For 8 crystals of space group I4_1md, the following table gives the band gaps as calculated with LDA in SIESTA. The calculations start from crystal structures relaxed with r2SCAN. The formula fixes the mean atomic mass, so this column does not depend on the calculations.

| crystal | band gap (eV) | mean atomic mass (u) |
|---|---|---|
| TiSiO4 | 1.40 | 23.32 |
| TaRhO4 | 0.72 | 57.98 |
| BaPdTe | 0.43 | 123.78 |
| WSiO4 | 0.31 | 45.99 |
| NbN | 0.25 | 53.46 |
| TiVO4 | 0.00 | 27.13 |
| CaPdTe | 0.00 | 91.37 |
| Ti4CO | 0.00 | 36.58 |

Comparing the band gap with the mean atomic mass, we see no consistent pattern in this table.